# Results: formation energies of crystals that contain niobium

For 17 crystals that contain niobium, we calculated the formation energies with PBE+D3(BJ) in VASP 6.6.1, and the results are collected below. No calculation is needed for the mean atomic mass, which is fixed by the chemical formula.

```
crystal,structure,formation energy (eV/atom),mean atomic mass (u)
NbW3Se5S3,Cm,-0.7565,95
NbWMo2Se8,P3m1,-0.6820,92
TaNb3Te8,P3m1,-0.4131,123
Nb2O5,P2_1/m,-2.6345,38
NbVMo2S8,P-6m2,-1.0305,49
ZrHfNbTe6,P3m1,-0.6885,125
NbCoTe2,P2_1/c,-0.3801,102
ZrNbMo4S12,Cm,-1.0675,53
NbMoO4,Cm,-2.0827,42
Nb2TeSe3,P-6m2,-0.7467,92
NbAlTe4,P2/m,-0.2819,105
TaNb3S8,P3m1,-1.1684,60
Nb5W3Se8S8,P1,-0.9058,79
KNbCl6,P2_1,-1.5728,43
NbVO4,P-6m2,-2.1060,35
NbSbS4,P2/m,-0.7026,57
Nb2WMoS8,Pmm2,-1.0633,60
```

The formation energy ranges from −2.6345 eV/atom for Nb2O5 up to −0.2819 eV/atom for NbAlTe4. Crystals with a higher mean atomic mass mostly show a higher formation energy as well, with some exceptions.

One exception is ZrHfNbTe6 against NbCoTe2: ZrHfNbTe6 has the higher mean atomic mass (125 u against 102 u), yet its formation energy is lower, at −0.6885 eV/atom compared with −0.3801 eV/atom. The 3 crystals that contain oxygen have a mean formation energy of −2.2744 eV/atom, compared with −0.8185 eV/atom for the rest.